Table of films that contain titanium with their computed ionisation energy and minimum direct gap

Let's start with the table. It holds the ionisation energy and minimum direct gap of 8 films that contain titanium, all computed with r2SCAN in VASP 6.6.1. Before any of this, the structures had already been relaxed with PBEsol.

| crystal | crystal structure | film | ionisation energy (eV) | minimum direct gap (eV) |
|---|---|---|---|---|
| TiMoN2O2(001) | C2/m | 18.9 Å | 6.61 | 1.9 |
| TiAlN2(11-20) | P3m1 | 6.3 Å | 3.60 | 0.7 |
| HfTiO4(100) | – | 8 Å, O at the surface | 7.15 | 3.8 |
| TiO2(100) | rutile | 4.6 Å | 8.39 | 3.7 |
| ZrTiS4(010) | P2_1/m | 3.7 Å | 6.61 | 1.8 |
| TiZnO3(0001) | R-3 | 4.6 Å | 6.25 | 3.6 |
| TiTl2F6(11-20) | P-3m1 | 5.9 Å | 7.88 | 4.2 |
| KTi2AlO6(110) | Amm2 | 6.4 Å | 3.98 | 0.7 |

In general, a higher ionisation energy comes with a larger minimum direct gap in this table, with some exceptions. One pair that breaks the pattern is ZrTiS4(010) and TiZnO3(0001). The ionisation energy of ZrTiS4(010) is 6.61 eV and that of TiZnO3(0001) is 6.25 eV, yet the minimum direct gap of ZrTiS4(010), 1.8 eV, is smaller than the 3.6 eV of TiZnO3(0001).